Crystals that contain aluminium: computed minimum direct gap and density

For 13 crystals that contain aluminium, the minimum direct gap and density were calculated with rVV10 using VASP 6.6.1. The values are given below.

| crystal | structure | minimum direct gap (eV) | density (g/cm³) |
|---|---|---|---|
| AlGaIn2S4 | I-42m | 0.24 | 4.0 |
| AlBP2 | P-6m2 | 0.48 | 1.9 |
| Ca2Al2Se5 | P-3m1 | 0.50 | 3.7 |
| ScAlN2 | P4/mmm | 0.79 | 4.0 |
| AlB3As2N2 | Pmm2 | 1.02 | 3.4 |
| AlSb | zinc blende | 1.03 | 4.0 |
| AlGaS2Br2 | Pmm2 | 1.41 | 3.8 |
| AlN | WC type | 1.56 | 3.7 |
| AlGaIn2O6 | P-6m2 | 1.70 | 6.0 |
| AlBN2 | C2/m | 2.82 | 2.4 |
| GaAl3N4 | P-43m | 3.22 | 3.9 |
| AlB5N6 | P-62m | 3.77 | 2.3 |
| AlN | wurtzite | 4.03 | 3.2 |

In terms of density, AlGaIn2O6 comes out on top with 6.0 g/cm³, and AlBP2 at the bottom with 1.9 g/cm³. No clear relation between density and minimum direct gap is seen in this table. The 4 crystals that contain boron have a mean density of 2.5 g/cm³. For the remaining crystals it is 4.0 g/cm³.